### Table of densities of states near the Fermi level for crystals that contain aluminium

We ran PBE calculations in FLEUR MaX-R8.1 for 10 crystals that contain aluminium. The table shows the resulting densities of states near the Fermi level. All calculations start from structures relaxed with PBEsol. The column for mean atomic mass comes from the formula alone.

```
crystal     structure  mean atomic mass (u)  DOS within 0.2 eV of the Fermi level (states/eV per atom)
Al3W           I4/mmm                  66.2                                                       0.66
Al3Cu2           Immm                  41.6                                                       0.35
Ta3AlRu2       P4/mmm                 128.7                                                       0.69
CaAl2Pb2        P-3m1                 101.7                                                       0.20
AlGaCu6          Pmm2                  59.7                                                       0.32
Al4CoRu          R-3m                  44.7                                                       0.51
Al4NiIr2Ru       Cmmm                  81.5                                                       0.30
TiNbAl6        P4/mmm                  37.8                                                       0.29
TaAlRu2       Heusler                 102.5                                                       0.03
Al3InP4         Pm-3m                  40.0                                                       0.44
```

The table shows no clear link between density of states near the Fermi level and mean atomic mass. The density of states near the Fermi level ranges from 0.03 states/eV per atom for TaAlRu2 to 0.69 states/eV per atom for Ta3AlRu2.